Listed here are 10 films that contain phosphorus with their ionisation energy and minimum direct gap. All values were calculated with WC in Quantum ESPRESSO. The crystal structures were relaxed with PBE before these calculations.

| crystal | crystal structure | film | ionisation energy (eV) | minimum direct gap (eV) |
|---|---|---|---|---|
| AlPO4(001) | P2_1 | 9.0 Å | 7.8 | 3.797 |
| Al5As4P(11-20) | R3m | 4.0 Å | 5.7 | 2.115 |
| AlP(110) | zinc blende | 7.8 Å | 5.8 | 1.751 |
| In2AsP(100) | Pmn2_1 | 4.3 Å | 5.3 | 1.675 |
| Al2GaP3(11-20) | P3m1 | 7.8 Å | 5.6 | 1.477 |
| BP(110) | zinc blende | 11.3 Å | 5.5 | 1.046 |
| B2PN(11-20) | P3m1 | 8.7 Å | 4.7 | 0.963 |
| InP(110) | zinc blende | 12.6 Å | 5.2 | 0.916 |
| Hf2P2S(10-11) | P-3m1 | 6.2 Å | 3.8 | 0.597 |
| Al3AsP2(010) | Imm2 | 5.9 Å | 5.4 | 0.580 |

There is a tendency for the minimum direct gap to be larger where the ionisation energy is higher. This does not hold for Al3AsP2(010) and B2PN(11-20). The ionisation energy of Al3AsP2(010) is higher (5.4 eV against 4.7 eV), while its minimum direct gap is smaller (0.580 eV against 0.963 eV).